Below are the outward shift of the neighbours and maximum shift of a host atom of 9 point defects in crystals that contain silver. All values come from calculations with EAM in LAMMPS 22 Jul 2025.

| crystal | crystal structure | defect | mean outward shift of neighbours (Å) | max. shift of a host atom (Å) |
|---|---|---|---|---|
| Al3Ag | Cu3Au type | Ag-on-Al antisite, cell of 32 atoms | 0.00 | 0.009 |
| AlAg3 | Cu3Au type | Al-on-Ag antisite, cell of 32 atoms | 0.00 | 0.013 |
| Ag3Au | P-6m2 | Au-on-Ag antisite (next to 12 Ag), cell of 36 atoms | -0.01 | 0.015 |
| Ag2Au7 | P-31m | Au vacancy (next to 2 Ag and 10 Au), cell of 26 atoms | -0.02 | 0.058 |
| AgAu3 | R-3m | Ag vacancy, cell of 31 atoms | -0.03 | 0.063 |
| Ag3Au5 | I4/mmm | Ag vacancy (next to 4 Ag and 8 Au), cell of 31 atoms | -0.05 | 0.091 |
| Al5Ag2 | R-3m | Al vacancy (site 1 of 3), cell of 27 atoms | -0.05 | 0.112 |
| CoAg | R-3m | Co-on-Ag antisite, cell of 32 atoms | -0.05 | 0.070 |
| AgPb | CsCl type | Pb vacancy, cell of 31 atoms | -0.38 | 0.379 |

Crystals with a larger maximum shift of a host atom mostly have a smaller outward shift of the neighbours.